**Results: maximum atomic spin moment and gap between filled and empty levels for point defects in crystals that contain sulfur**

The table below lists the maximum atomic spin moment and gap between filled and empty levels of 6 point defects in crystals that contain sulfur, which I calculated with PBEsol in GPAW with local orbitals. I did not relax the structures with the method used for these numbers. They were relaxed with r2SCAN first.

```
crystal     crystal structure                                                    defect  max. spin moment of an atom (μB)  gap between filled and empty levels (eV)
Zn2BeCd3S6               P3m1                                Bi-doped, cell of 36 atoms                             0.169                                      0.00
InS                         –                                            12.5% P, sheet                             0.174                                      0.05
Ga4Se3S                     –  Se-on-Ga antisite (site 4 of 4), sheet, cell of 32 atoms                             0.144                                      0.22
W2Mo2Se3S5                  –                                            11.1% I, sheet                             0.539                                      0.28
Sb2S3                       –   Sb-on-S antisite (2-fold site), sheet, cell of 30 atoms                             0.254                                      0.38
CuCSN                     R3m                                                    25% Co                             1.597                                      0.46
```

CuCSN with 25% Co has the largest maximum atomic spin moment in the table, 1.597 μB, and the Se-on-Ga antisite in Ga4Se3S has the smallest maximum atomic spin moment, 0.144 μB. On the whole, the maximum atomic spin moment is larger where the gap between filled and empty levels is larger. One pair that does not fit is the Se-on-Ga antisite in Ga4Se3S (gap between filled and empty levels 0.22 eV, maximum atomic spin moment 0.144 μB) and Bi-doped Zn2BeCd3S6 (gap between filled and empty levels 0.00 eV, maximum atomic spin moment 0.169 μB). The gap between filled and empty levels of the Se-on-Ga antisite in Ga4Se3S is larger, and still its maximum atomic spin moment is smaller.